### Calculated formation energy and mean nearest-neighbour distance for crystals that contain indium

Here we turn to 19 crystals that contain indium. Their formation energy and mean nearest-neighbour distance, as calculated with PW91 in SIESTA, are listed in the table that follows.

```
crystal     structure  formation energy (eV/atom)  mean nearest-neighbour distance (Å)
AlInO3            R3c                      −2.271                                 1.95
AlInNi2Cu2       P3m1                       0.112                                 2.53
InH2F          P4/mmm                      −0.684                                 1.97
AlIn4Sb5          I-4                      −0.154                                 2.79
InCoO3       P6_3/mmc                      −1.233                                 1.98
In3AsP2          Imm2                      −0.252                                 2.61
Y2AlInN4         P3m1                      −1.173                                 2.11
AlIn4P5           I-4                      −0.331                                 2.49
AlGaInSb3        P3m1                      −0.158                                 2.73
Sc3In2N5       I4/mmm                      −1.247                                 2.25
InAgO            Cmme                      −0.367                                 2.21
Li2InPd         F-43m                      −0.499                                 2.79
InNiO3       P6_3/mmc                      −1.173                                 1.96
GaInSbAs          R3m                      −0.226                                 2.60
YInN2            R-3m                      −0.953                                 2.41
AlGaIn2N4         I-4                      −0.581                                 2.00
Mg2Ga3InO8       R-3m                      −2.166                                 2.04
Sc2InN3        I4/mmm                      −1.429                                 2.23
GaInAsP           R3m                      −0.266                                 2.52
```

Although the mean nearest-neighbour distance of InAgO, 2.21 Å, is close to that of Sc2InN3, 2.23 Å, the formation energy of the two is clearly different: −0.367 eV/atom against −1.429 eV/atom. On the whole, crystals with a larger mean nearest-neighbour distance also tend to have a higher formation energy, although the trend is not without exceptions. The tendency does not hold for Sc2InN3 and InH2F. With a larger mean nearest-neighbour distance (2.23 Å against 1.97 Å), Sc2InN3 still has a lower formation energy (−1.429 eV/atom against −0.684 eV/atom). A further exception appears when we compare Sc3In2N5 with AlGaIn2N4. Although Sc3In2N5 has a larger mean nearest-neighbour distance than AlGaIn2N4, 2.25 Å as opposed to 2.00 Å, its formation energy is lower, at −1.247 eV/atom compared with −0.581 eV/atom.

We should keep in mind that such calculations say nothing about whether every one of these crystals can be made. Some of them are known only on paper.